A table of density, band gap, density of states near the Fermi level and mean nearest-neighbour distance for crystals of four elements

The table lists the density, band gap, density of states near the Fermi level and mean nearest-neighbour distance of 13 crystals of four elements, calculated with r2SCAN in the unnamed plane-wave code.

\begin{tabular}{lrrrr}
\hline
crystal & density (g/cm³) & band gap (eV) & DOS within 0.2 eV of the Fermi level (states/eV per atom) & mean nearest-neighbour distance (Å) \\
\hline
K2TiTeO6 (Amm2) & 4.71 & 0.00 & 0.05 & 2.025 \\
LiZnAuSn (F-43m) & 9.23 & 0.00 & 0.22 & 2.830 \\
HfTi2WSi4 (Pm) & 7.90 & 0.00 & 0.47 & 2.485 \\
MgNbAl2O6 (R32) & 4.74 & 0.00 & 0.45 & 1.898 \\
NiCuPdSn (Pmmm) & 10.17 & 0.00 & 0.41 & 2.666 \\
TaNb2WC2 (P3m1) & 11.71 & 0.00 & 0.34 & 2.167 \\
InNiAuSn (P3m1) & 10.39 & 0.00 & 0.48 & 2.625 \\
InCo4Sn2Sb (I4/mmm) & 8.66 & 0.00 & 0.67 & 2.531 \\
Ag2GePbO4 (P-3m1) & 7.62 & 0.00 & 0.37 & 2.113 \\
TiMoPb2O6 (I4/m) & 8.71 & 0.00 & 0.40 & 2.135 \\
SrCaTa2O6 (I-42m) & 7.65 & 0.00 & 0.26 & 2.132 \\
Gd4BiSbO4 (P4/mmm) & 8.27 & 0.00 & 0.13 & 2.513 \\
ZrTa3Al2C2 (P3m1) & 9.91 & 0.00 & 0.32 & 2.361 \\
\hline
\end{tabular}

Crystals with a higher density mostly have a larger mean nearest-neighbour distance as well. TaNb2WC2 and LiZnAuSn break the pattern. The density is 11.71 g/cm³ for TaNb2WC2 and 9.23 g/cm³ for LiZnAuSn, yet the mean nearest-neighbour distance of TaNb2WC2, 2.167 Å, is smaller than the 2.830 Å of LiZnAuSn.

The comparison of TiMoPb2O6 and HfTi2WSi4 gives one more exception. For TiMoPb2O6, the density is 8.71 g/cm³ and the mean nearest-neighbour distance is 2.135 Å, while for HfTi2WSi4 they are 7.90 g/cm³ and 2.485 Å, so here the higher density comes with a mean nearest-neighbour distance that is smaller. On average, the density is 6.95 g/cm³ for the 6 crystals that contain oxygen and 9.71 g/cm³ for the rest.